# Mean nearest-neighbour distance and density of crystals that contain zirconium

This section reports calculated values of the mean nearest-neighbour distance and density for 11 crystals that contain zirconium. All calculations were carried out in GPAW at the PBE level.

| crystal | structure | mean nearest-neighbour distance (Å) | density (g/cm³) |
|---|---|---|---|
| ZrBe12 | I4/mmm | 2.1877 | 2.8 |
| ZrSi2N4 | I-42d | 1.8033 | 4.5 |
| MgZrO3 | R3c | 2.0457 | 4.6 |
| KLaZr2O6 | Pmma | 2.1862 | 5.4 |
| ZrTiGe2 | Pmma | 2.7182 | 6.6 |
| Zr3Zn | Pmm2 | 3.0250 | 6.7 |
| Zr3Ga2 | P4/mbm | 2.7290 | 6.8 |
| Zr3HfO8 | Pmmm | 2.2069 | 7.3 |
| ZrNb2N3 | P-3m1 | 2.2175 | 8.0 |
| ZrMo2 | cubic Laves | 2.8431 | 8.6 |
| ZrPd5 | F-43m | 2.7489 | 10.4 |

Among the entries, Zr3Zn has the largest mean nearest-neighbour distance, at 3.0250 Å, and ZrSi2N4 has the smallest mean nearest-neighbour distance, at 1.8033 Å. As a rule, though not without exceptions, a larger mean nearest-neighbour distance is accompanied by a higher density. The trend does not hold for all pairs. The mean nearest-neighbour distance of Zr3Zn is larger than that of ZrNb2N3 (3.0250 Å against 2.2175 Å), but its density is lower (6.7 g/cm³ against 8.0 g/cm³). Although the mean nearest-neighbour distance of ZrBe12 (2.1877 Å) is close to that of Zr3HfO8 (2.2069 Å), the two differ clearly in density, with 2.8 g/cm³ against 7.3 g/cm³.